Crystals of three elements: elastic constant C12 and elastic constant C11

This table covers 7 crystals of three elements. Its columns hold the elastic constant C12 and elastic constant C11, which we obtain from PBEsol calculations in the unnamed code.

```
crystal,C12 (GPa),C11 (GPa)
ZrSi2N3 (P-3m1),202.32,519.42
V4SiC3 (P6_3/mmc),162.63,452.08
NbAl6W (P4/mmm),140.89,217.69
Rb4PdPt (R-3m),8.56,20.60
ZnTlF3 (cubic perovskite),64.20,124.00
Nb2Al3Ni (P6_3/mmc),70.63,316.78
Fe6Ge2B (P-62m),169.24,318.15
```

The elastic constant C11 is highest for ZrSi2N3 and lowest for Rb4PdPt: 519.42 GPa against 20.60 GPa. The elastic constant C12 and the elastic constant C11 mostly go up together in this table. The tendency fails for NbAl6W against Nb2Al3Ni: the elastic constant C12 of NbAl6W is higher (140.89 GPa versus 70.63 GPa), and still its elastic constant C11 is lower (217.69 GPa versus 316.78 GPa).